Calculations with VASP at the PBE+U level have now been completed for 6 crystals of four elements, and the table gives their formation energy, volume per atom and net spin moment per atom.

| crystal | structure | formation energy (eV/atom) | volume per atom (Å³) | net moment per atom (μB) |
|---|---|---|---|---|
| Mg4ScCrO7 | P6_3/mmc | -3.000 | 12.0 | 0.231 |
| FeNi2SbO6 | P2_1/c | -1.529 | 10.7 | 0.100 |
| SrCo4BiO7 | Cmc2_1 | -1.630 | 14.3 | 0.006 |
| Ca3Co2Si4O14 | Cm | -2.906 | 13.8 | 0.000 |
| Gd3Au6Si2Sn3 | Pmmn | -0.530 | 21.4 | 0.000 |
| GdInSe2O | P4/nmm | -2.058 | 22.2 | 0.000 |

With some exceptions, the crystals whose volume per atom is larger show a smaller net spin moment per atom. For Mg4ScCrO7 and FeNi2SbO6, things go the other way: Mg4ScCrO7 leads in volume per atom with 12.0 Å³ against 10.7 Å³, but its net spin moment per atom is larger, at 0.231 μB compared with 0.100 μB.